### Table of band gaps for crystals that contain zinc

The table lists band gaps for 8 crystals that contain zinc, calculated with WC in Quantum ESPRESSO 7.5. Before these calculations, the structures were relaxed with r2SCAN. The mean atomic mass is fixed by the chemical formula rather than computed.

```
crystal	structure	mean atomic mass (u)	band gap (eV)
MgZnSi2GeO8	Cm	26.65	2.47
MgZnFe2F10	C2	27.95	1.11
MgZn5O6	C222	37.27	0.98
K2Zn6O7	P4_2/mnm	38.83	0.79
ZnFeCo2	Heusler	59.77	0.00
Zn5HgS6	P3m1	59.99	0.81
ZnHgSe2	R3m	105.98	0.00
ZnHgTeS	R3m	106.41	0.00
```

The band gap and the mean atomic mass tend to move in opposite directions: a larger band gap usually comes with a lower mean atomic mass. Compare Zn5HgS6 with K2Zn6O7. With 0.81 eV, Zn5HgS6 has a larger band gap than K2Zn6O7 (0.79 eV), and still its mean atomic mass of 59.99 u is higher than that of K2Zn6O7, which is 38.83 u. The 3 crystals that contain magnesium have a mean band gap of 1.52 eV. The others average 0.32 eV.

Band gaps from WC generally fall below measured band gaps.